Point defects in crystals that contain magnesium: gap between filled and empty levels, change in volume per atom and maximum atomic spin moment

The table lists the gap between filled and empty levels, change in volume per atom and maximum atomic spin moment of 7 point defects in crystals that contain magnesium. All values were calculated with HSE06 in VASP.

| crystal | crystal structure | defect | gap between filled and empty levels (eV) | change in volume (%) | max. spin moment of an atom (μB) |
|---|---|---|---|---|---|
| MgZnO2 | I-42d | 25% Li, +0.75% biaxial strain in the (001) plane | 0.00 | -0.818 | 0.229 |
| Mg3BN3 | P4/mmm | C-doped, cell of 56 atoms | 0.00 | 0.846 | 0.291 |
| MgTe | R3m | As-doped, cell of 42 atoms | 0.89 | -0.722 | 0.308 |
| Mg2AlAgTe4 | I-42m | Sb-doped, cell of 40 atoms | 0.96 | 0.121 | 0.392 |
| MgO | rock salt | Ga-doped, cell of 32 atoms | 0.51 | 2.091 | 0.426 |
| MgSe | zinc blende | Ti-doped, cell of 54 atoms | 1.78 | 0.258 | 1.617 |
| Mg2AlAgS4 | I-42m | Fe-doped, cell of 64 atoms | 3.35 | -0.287 | 3.573 |

The table shows a tendency. A larger maximum atomic spin moment usually comes with a larger gap between filled and empty levels. Ga-doped MgO does not fit this pattern when set beside As-doped MgTe. Its maximum atomic spin moment is larger, 0.426 μB against 0.308 μB. Its gap between filled and empty levels is smaller, 0.51 eV against 0.89 eV. Sorted by maximum atomic spin moment, the table starts with MgZnO2 with 25% Li at 0.229 μB. It ends with Fe-doped Mg2AlAgS4 at 3.573 μB.